Calculated band gap and mean nearest-neighbour distance of crystals that contain strontium

The following table gives band gap and mean nearest-neighbour distance for 8 crystals that contain strontium. The values were obtained with vdW-DF-C09, as implemented in SIESTA 5.4.2. The column with the mean atomic mass follows from the formula alone.

| crystal | band gap (eV) | mean atomic mass (u) | mean nearest-neighbour distance (Å) |
|---|---|---|---|
| Sr4Bi3 (I-43d) | 0.000 | 139.6 | 3.3702 |
| Sr4Ca4GeSn3 (Pm) | 0.290 | 78.3 | 3.2020 |
| Sr2PtS2O2 (Imm2) | 0.000 | 66.6 | 2.2699 |
| SrS (rock salt) | 2.415 | 59.8 | 2.9890 |
| SrCl2 (fluorite) | 5.402 | 52.8 | 3.0019 |
| SrClF (half-Heusler) | 5.941 | 47.4 | 2.7963 |
| SrCaZnWO6 (Pc) | 3.075 | 47.3 | 2.0383 |
| Sr2TiSnO6 (I4/m) | 2.885 | 43.8 | 2.0912 |

Sr4Bi3 shows the largest mean nearest-neighbour distance in the table, 3.3702 Å, while SrCaZnWO6 shows the smallest, 2.0383 Å. As a tendency, the mean atomic mass is higher for the crystals with a larger mean nearest-neighbour distance. The tendency fails for SrCl2 and Sr2PtS2O2. Although SrCl2 has the larger mean nearest-neighbour distance, 3.0019 Å against 2.2699 Å, its mean atomic mass of 52.8 u is lower than the 66.6 u of Sr2PtS2O2.